Data brief: longitudinal speed of sound, formation energy and transverse speed of sound of crystals that contain selenium

Using GPAW 26.7.0, LDA calculations were carried out for 9 crystals that contain selenium. The table holds their calculated longitudinal speed of sound, formation energy and transverse speed of sound.

| crystal | structure | longitudinal speed of sound (km/s) | formation energy (eV/atom) | transverse speed of sound (km/s) |
|---|---|---|---|---|
| K2Li2SeS | Imma | 4.68 | -1.32 | 2.7 |
| Zn2TeSe | P3m1 | 4.14 | -0.50 | 2.2 |
| MgZnSe2 | P3m1 | 4.45 | -0.93 | 2.2 |
| BPSe4 | I-4 | 3.70 | -0.06 | 2.1 |
| Mg4TeSe3 | P-43m | 4.34 | -1.12 | 2.0 |
| SrCu2Se2 | I4/mmm | 4.08 | -0.85 | 2.0 |
| Cu3AsSe4 | P-43m | 4.27 | -0.12 | 1.9 |
| CdSe | wurtzite | 3.69 | -0.54 | 1.7 |
| HgCdSe2 | P-4m2 | 3.33 | -0.38 | 1.5 |

The highest formation energy in the table belonged to BPSe4 (-0.06 eV/atom), the lowest to K2Li2SeS (-1.32 eV/atom). Crystals with a higher formation energy mostly had a lower longitudinal speed of sound. Cu3AsSe4 and CdSe went against this tendency. Cu3AsSe4 had the higher formation energy (-0.12 eV/atom against -0.54 eV/atom), yet its longitudinal speed of sound (4.27 km/s) was higher than that of CdSe (3.69 km/s).